Crystals of space group I-4: calculated band gap and density

Calculated values only: band gap and density of 11 crystals of space group I-4, obtained with VASP 6.6.1 at the PBEsol level. No calculation lies behind the mean atomic mass. It is fixed by the composition in the formula.

| crystal | mean atomic mass (u) | band gap (eV) | density (g/cm³) |
|---|---|---|---|
| Be2GeSnBi4 | 130.66 | 0.000 | 7.501 |
| Al2CuAuTe4 | 103.11 | 0.759 | 6.082 |
| ZnHgSnSe4 | 100.08 | 0.623 | 6.199 |
| In4SbAs2P | 95.23 | 0.000 | 5.455 |
| ZnCdSn2As4 | 89.36 | 0.000 | 5.596 |
| Be2GeSnSb4 | 87.05 | 0.000 | 5.486 |
| Cd2SnPbP4 | 84.33 | 0.000 | 5.424 |
| Be2GeSnAs4 | 63.63 | 0.551 | 5.079 |
| BaCaW2O8 | 56.09 | 4.153 | 6.285 |
| ZnSi2GeP4 | 39.76 | 0.000 | 3.467 |
| ZrSi4C5 | 26.36 | 1.749 | 3.855 |

A higher density tends to come with a higher mean atomic mass in this set. Compare BaCaW2O8 with In4SbAs2P. The density of BaCaW2O8 is 6.285 g/cm³, that of In4SbAs2P 5.455 g/cm³, and yet the mean atomic mass of BaCaW2O8 (56.09 u) is lower than that of In4SbAs2P (95.23 u). Why In4SbAs2P is less dense than BaCaW2O8 despite heavier atoms: more room per atom. Each atom takes 28.991 Å³ in In4SbAs2P and 14.819 Å³ in BaCaW2O8. With density equal to mean atomic mass over volume per atom, this is the reason. At 7.501 g/cm³, the density of Be2GeSnBi4 is the highest in the set, while ZnSi2GeP4 sits at the bottom with 3.467 g/cm³.

Usually PBEsol gives band gaps below the measured ones.